# Surface energy and mean nearest-neighbour distance for a set of films that contain tungsten

The surface energy and mean nearest-neighbour distance in the following table were computed in UPET with PET-OMAD-S, for 15 films that contain tungsten.

\begin{tabular}{lrrrr}
\hline
crystal & crystal structure & film & surface energy (J/m²) & mean nearest-neighbour distance (Å) \\
\hline
HfWO4(010) & Cmmm & 14.0 Å & 1.034 & 1.9949 \\
WC(001) & Cmcm & 8.9 Å & 3.327 & 2.0456 \\
TaWN2(11-20) & P-6m2 & 7.3 Å & 2.458 & 2.1061 \\
WP(11-20) & WC type & 11.3 Å & 2.475 & 2.4223 \\
WMo2Si6(001) & C222 & 13.1 Å & 1.829 & 2.5032 \\
VWSi4(010) & Cmmm & 7.8 Å & 2.455 & 2.5087 \\
WMoSi3Ge(110) & P4mm & 9.2 Å & 2.030 & 2.5418 \\
Ta2WSi6(001) & C222 & 13.1 Å & 2.155 & 2.5440 \\
VWSi2Ge2(110) & P4/mmm & 6.8 Å & 1.964 & 2.5482 \\
WMo3Si8(010) & Immm & 11.8 Å & 2.419 & 2.5504 \\
WMoSi2Ge2(100) & Cmmm & 9.3 Å & 1.867 & 2.5643 \\
NbWSi2Ge2(010) & Cm & 9.8 Å & 2.316 & 2.6078 \\
WMo2(001) & I4/mmm & 18.8 Å & 3.567 & 2.6758 \\
Ta2W(010) & Fmmm & 11.5 Å & 2.797 & 2.7366 \\
WSn2(0001) & P6\_222 & 15.0 Å & 0.804 & 2.7858 \\
\hline
\end{tabular}

WSn2(0001) has the largest mean nearest-neighbour distance in the table, 2.7858 Å, and HfWO4(010) the smallest, 1.9949 Å. In this table, the mean nearest-neighbour distance and the surface energy are not related in any clear way.